The table lists the elastic constant C13 and elastic constant C11 of 10 crystals of space group I-4m2, calculated with MACE-MPA-0 in MACE.

```
crystal     C13 (GPa)  C11 (GPa)
AlGa2N3        125.78     328.91
Cu2AgIr        125.39     149.97
LuTaO4         124.38     327.05
HfSi4Ge2C3      93.32     162.16
CeGd2O3         59.62     106.78
ZrSi2Ge3        56.23      79.56
Mg6ZnS7         50.01      93.75
Ge4Pb           40.03      84.20
GaIn2Sb3        36.15      76.17
MgScSe2I        32.65      47.80
```

Among these crystals, the elastic constant C13 of AlGa2N3 is highest, at 125.78 GPa. That of MgScSe2I is lowest, at 32.65 GPa. A higher elastic constant C13 mostly goes with a higher elastic constant C11. Cu2AgIr departs from this trend: its elastic constant C13 of 125.39 GPa exceeds the 124.38 GPa of LuTaO4, yet its elastic constant C11 of 149.97 GPa is lower than the 327.05 GPa of LuTaO4.